Maximum atomic spin moment and volume per atom of crystals that contain molybdenum

Using VASP with PBE, the maximum atomic spin moment and volume per atom were calculated for 11 crystals that contain molybdenum. The table below shows what came out. The mean atomic mass in the table comes from the formula of each crystal, not from the calculations.

| crystal | structure | max. spin moment of an atom (μB) | mean atomic mass (u) | volume per atom (Å³) |
|---|---|---|---|---|
| MnMoN2 | P-6m2 | 2.80 | 45 | 9.61 |
| Mn4Fe11Mo2C5 | C2/m | 2.19 | 49 | 10.09 |
| Ni5Mo3B2 | P4/mbm | 0.00 | 60 | 11.21 |
| CoNiMo | I4mm | 0.97 | 71 | 12.39 |
| Co3Ru3WMo | P3m1 | 0.33 | 95 | 13.05 |
| CoMo | P4/mmm | 1.80 | 77 | 13.36 |
| CoMo | CsCl type | 1.53 | 77 | 13.50 |
| Co2Os4Mo9 | Cmm2 | 0.00 | 116 | 14.80 |
| CoIrW3Mo3 | R3 | 1.03 | 136 | 15.25 |
| VMoGe4 | P6_222 | 0.32 | 73 | 16.58 |
| Zr9FeMo4 | P6_3/mmc | 0.00 | 90 | 20.14 |

As a rule, crystals with a higher mean atomic mass also have a larger volume per atom, though the rule does not hold in every case. Co3Ru3WMo does not follow this pattern. Its mean atomic mass of 95 u is higher than the 73 u of VMoGe4, yet its volume per atom, 13.05 Å³, is smaller than that of VMoGe4 (16.58 Å³). Among these crystals, the volume per atom is largest for Zr9FeMo4, where it reaches 20.14 Å³. It is smallest for MnMoN2, at 9.61 Å³.